### Table of minimum direct gaps for crystals that contain scandium

This entry gives minimum direct gaps for 13 crystals that contain scandium. The values come from PBEsol calculations in Quantum ESPRESSO. The column for mean atomic mass is not computed. It is taken from the chemical formula.

| crystal | structure | mean atomic mass (u) | minimum direct gap (eV) |
|---|---|---|---|
| Sc3Si6N11 | P4bm | 23 | 2.54 |
| ScAlO3 | cubic perovskite | 24 | 2.27 |
| Sc4Al3N7 | Cm | 26 | 1.20 |
| YSc2Al2N5 | Immm | 30 | 0.74 |
| YScAl2N4 | P4/mmm | 30 | 0.37 |
| ScGaO3 | cubic perovskite | 33 | 2.21 |
| Sc2AlGa3N6 | P3m1 | 34 | 1.82 |
| Sc2Al3In2N7 | R3m | 36 | 1.52 |
| ScGaN2 | Fd-3m | 36 | 1.42 |
| ScGaCu2O4 | P312 | 38 | 1.63 |
| ScGa2InS6 | R3 | 49 | 1.36 |
| LaScIn2O6 | P-3m1 | 51 | 2.11 |
| ScTaPb2O6 | Amm2 | 74 | 2.80 |

In this table, minimum direct gap and mean atomic mass show no clear relation. ScTaPb2O6 has the largest minimum direct gap in the table, 2.80 eV. YScAl2N4 has the smallest minimum direct gap, 0.37 eV. Split the table by whether the crystals contain oxygen. The 5 that do have a mean minimum direct gap of 2.20 eV. The others average 1.37 eV.